The following table gives calculated values of the band gap, electron affinity and ionisation energy for 14 films that contain fluorine. All calculations were carried out with LDA in GPAW 26.7.0. The atomic positions and cells had been relaxed with PBE before the present calculations were made.

| crystal | crystal structure | film | band gap (eV) | electron affinity (eV) | ionisation energy (eV) |
|---|---|---|---|---|---|
| CsKY2F8(11-20) | – | 8 Å, Cs at the surface | 6.3 | 1.4 | 7.69 |
| BaClF(100) | P4/nmm | 11.1 Å | 4.9 | 1.4 | 6.36 |
| KYF4(11-20) | – | 8 Å, K at the surface | 6.3 | 1.7 | 7.97 |
| SrCa2F6(110) | – | 10 Å, F at the surface | 6.4 | 1.9 | 8.22 |
| RbAlF4(100) | P4/mbm | 10.4 Å | 5.6 | 1.9 | 7.55 |
| SrPbF4(11-20) | R-3m | 8.4 Å | 4.7 | 2.0 | 6.71 |
| SnF2(001) | P4_12_12 | 6.3 Å | 2.7 | 2.9 | 5.57 |
| YTeF(100) | P4/nmm | 6.1 Å | 1.2 | 3.1 | 4.39 |
| KAlF4(100) | I-4m2 | 7.3 Å | 6.2 | 3.2 | 9.38 |
| PbF2(111) | fluorite | 3.5 Å | 3.4 | 3.3 | 6.69 |
| SrCa2Br2F4(110) | – | 10 Å, Br at the surface | 3.9 | 3.9 | 7.75 |
| Al4As3F3(010) | Cm | 7.9 Å | 1.8 | 4.0 | 5.75 |
| NaInF4(11-20) | R-3m | 3.9 Å | 4.6 | 4.2 | 8.82 |
| LiAgF2(110) | Pmn2_1 | 8.5 Å | 1.6 | 5.2 | 6.81 |

In most cases, a crystal with a larger band gap than another had a smaller electron affinity. This did not hold for NaInF4(11-20) and YTeF(100). The band gap of NaInF4(11-20) was larger (4.6 eV against 1.2 eV), while its electron affinity was larger (4.2 eV against 3.1 eV). The comparison of SrCa2F6(110) with BaClF(100) gave one more exception. In spite of the larger band gap of SrCa2F6(110), 6.4 eV compared with 4.9 eV, its electron affinity of 1.9 eV was larger than the 1.4 eV of BaClF(100). For CsKY2F8(11-20) and KAlF4(100), the band gap was almost the same (6.3 eV and 6.2 eV), while the electron affinity was not (1.4 eV and 3.2 eV).